The following table summarizes the effective electron mass and density calculated for 9 crystals that contain oxygen, where every calculation used PBEsol in VASP.

```
crystal            electron mass (mₑ)  density (g/cm³)
RbSn2P3O12 (R-3)                  0.5             4.15
RbCdHCO3 (P-6m2)                  0.3             4.32
Mg2ZnO3 (C2/m)                    0.3             4.73
ScAlGa2O6 (R-3)                   0.4             4.97
Zn2Sn3O8 (P6_3mc)                 0.2             6.45
Ga3SbO6 (R3)                      0.6             6.53
BaCdW2O8 (I-4)                    0.8             7.13
RbLiTa2O6 (R3m)                   0.6             7.17
Hf3SiO8 (Amm2)                    0.8             9.13
```

Of all entries, Hf3SiO8 shows the highest density, 9.13 g/cm³, and RbSn2P3O12 the lowest, 4.15 g/cm³. In general, a higher density goes along with a larger effective electron mass in this set. Not all pairs follow the trend. For Zn2Sn3O8, the density is higher than for RbSn2P3O12 (6.45 g/cm³ against 4.15 g/cm³), while the effective electron mass of Zn2Sn3O8 (0.2 mₑ) is smaller than that of RbSn2P3O12 (0.5 mₑ). Although Zn2Sn3O8 and Ga3SbO6 have nearly the same density (6.45 g/cm³ and 6.53 g/cm³), their effective electron masses differ clearly, at 0.2 mₑ and 0.6 mₑ.

Calculations of this kind do not show whether all of these crystals can be made, and some of them exist only on paper.